Calculations with SevenNet-0+D3(BJ) in SevenNet provided the minimum optical phonon frequency and Young's modulus of 10 crystals of three elements, which are listed in the table below.

```
crystal	structure	min. optical phonon at Γ (cm⁻¹)	Young's modulus (GPa)
Sc6AlN7	Immm	-64.7	298.41
BaZr2O5	C2/m	20.5	129.63
LaNdO3	P3m1	95.2	96.12
Sn3CO8	C2	57.7	91.66
Na2Nb4O11	C2/m	72.7	60.10
Bi3SbSe6	R3m	18.1	41.10
TiSiO4	P2	33.9	39.72
Sr2I2O	Cmmm	28.2	39.46
Sn3Se2S4	C2/m	33.6	38.28
Ga2TeSe	P-6m2	17.1	31.12
```

The highest minimum optical phonon frequency in the table belongs to LaNdO3 (95.2 cm⁻¹), the lowest to Sc6AlN7 (-64.7 cm⁻¹). The values in the table reveal no clear connection between Young's modulus and minimum optical phonon frequency. A mean minimum optical phonon frequency of 51.4 cm⁻¹ is found for the 6 crystals that contain oxygen, compared with 1.0 cm⁻¹ for the rest. In the phonon table, negative frequencies denote imaginary modes. An imaginary mode shows that the structure is not stable in this form.